For this report I calculated the lattice parameter a and minimum direct gap of 14 crystals with the cubic perovskite structure with TPSS, using VASP, and the results are collected in the table.

| crystal | a (Å) | minimum direct gap (eV) |
|---|---|---|
| RbSnBr3 | 5.86 | 0.7 |
| BaZrO3 | 4.21 | 3.5 |
| CaTiO3 | 3.88 | 2.4 |
| SrZrO3 | 4.16 | 3.8 |
| KHgF3 | 4.58 | 3.1 |
| RbGeBr3 | 5.57 | 0.8 |
| CsSnI3 | 6.30 | 0.6 |
| LaAlO3 | 3.79 | 3.6 |
| TiSnO3 | 3.93 | 1.1 |
| CsSrI3 | 6.50 | 4.3 |
| ZrSnO3 | 4.15 | 1.7 |
| BaTiO3 | 4.02 | 1.9 |
| CsPbBr3 | 6.02 | 1.9 |
| RbPbBr3 | 5.97 | 1.9 |

The minimum direct gap ranges from 0.6 eV for CsSnI3 to 4.3 eV for CsSrI3. I could not find any clear relation between the minimum direct gap and the lattice parameter a in this table.